The table lists the volume per atom, density and formation energy of 8 crystals of space group I4/mcm, calculated with SevenNet-0 in SevenNet. Unlike the other columns, the mean atomic mass follows directly from the formula.

```
crystal,volume per atom (Å³),density (g/cm³),mean atomic mass (u),formation energy (eV/atom)
Pt3Ge,15.72,17.4,164.5,-0.3233
LuAlO3,9.98,8.3,50.0,-3.3021
Zn2Ag,17.26,7.7,79.5,0.0325
Fe2B,9.02,7.5,40.8,-0.3969
LuYO3,13.90,7.5,62.4,-3.2980
LaTiO3,12.44,6.3,47.0,-3.2638
CsPbF3,23.11,5.7,79.4,-2.5171
MgSnO3,12.21,5.2,38.2,-1.7817
```

The largest volume per atom in the table belongs to CsPbF3 (23.11 Å³), the smallest to Fe2B (9.02 Å³). As the mean atomic mass rises, the volume per atom mostly rises too, though not in every case. Compare Pt3Ge and CsPbF3: Pt3Ge has the higher mean atomic mass, 164.5 u against 79.4 u, yet its volume per atom of 15.72 Å³ is smaller than the 23.11 Å³ found for CsPbF3. The 4 crystals that contain oxygen have a mean volume per atom of 12.13 Å³, the others 16.28 Å³.